The following table presents calculated values of the maximum shift of a host atom and gap between filled and empty levels for 17 point defects in crystals that contain sulfur. The calculations were performed in GPAW 26.7.0 with PBE+D3(BJ).

| crystal | crystal structure | defect | max. shift of a host atom (Å) | gap between filled and empty levels (eV) |
|---|---|---|---|---|
| GaSBr | Pmmn | Br vacancy, cell of 23 atoms | 0.268 | 0.00 |
| Mo2Se3S | P-3m1 | S-on-Mo antisite (next to 3 S and 3 Se), cell of 36 atoms | 0.159 | 0.00 |
| ZrTiSe2S2 | P3m1 | S vacancy (next to 3 Zr), −3% biaxial strain in the (0001) plane, cell of 23 atoms | 0.042 | 0.00 |
| Al2SeS | R3m | Al-on-S antisite, cell of 28 atoms | 0.541 | 0.00 |
| BiSCl | Pnma | Cl-on-S antisite, cell of 24 atoms | 0.311 | 0.00 |
| Mo4Se7S | P3m1 | H interstitial, cell of 37 atoms | 0.051 | 0.00 |
| HfSnSe2S2 | P3m1 | Sn-on-Hf antisite, cell of 24 atoms | 0.149 | 0.00 |
| MoSeS | P-6m2 | H interstitial, cell of 25 atoms | 0.054 | 0.00 |
| In4Se3S | P3m1 | In interstitial, cell of 33 atoms | 0.342 | 0.00 |
| W4Se5S3 | Pm | W vacancy (site 2 of 4), cell of 23 atoms | 0.451 | 0.00 |
| Ga2TeS | P-6m2 | Te-on-S antisite, +1.5% biaxial strain in the (0001) plane, cell of 32 atoms | 0.116 | 0.04 |
| CrWSe2S2 | P3m1 | Cr-on-W antisite, cell of 24 atoms | 0.083 | 0.10 |
| W2SeS3 | P3m1 | Se vacancy, cell of 23 atoms | 0.081 | 0.44 |
| W3MoSe7S | P3m1 | Se vacancy (site 4 of 7), cell of 35 atoms | 0.090 | 0.47 |
| Ga8Te3Se3S2 | Pm | S vacancy (site 1 of 2), cell of 31 atoms | 0.773 | 0.52 |
| Ga4Se3S | P3m1 | Se vacancy (site 2 of 3), −2.4% biaxial strain in the (0001) plane, cell of 31 atoms | 0.263 | 0.54 |
| SnSeS | P3m1 | S-on-Sn antisite, +0.8% biaxial strain in the (0001) plane, cell of 27 atoms | 0.175 | 0.79 |

The maximum shift of a host atom does not appear to follow the gap between filled and empty levels in any consistent way across this set of crystals.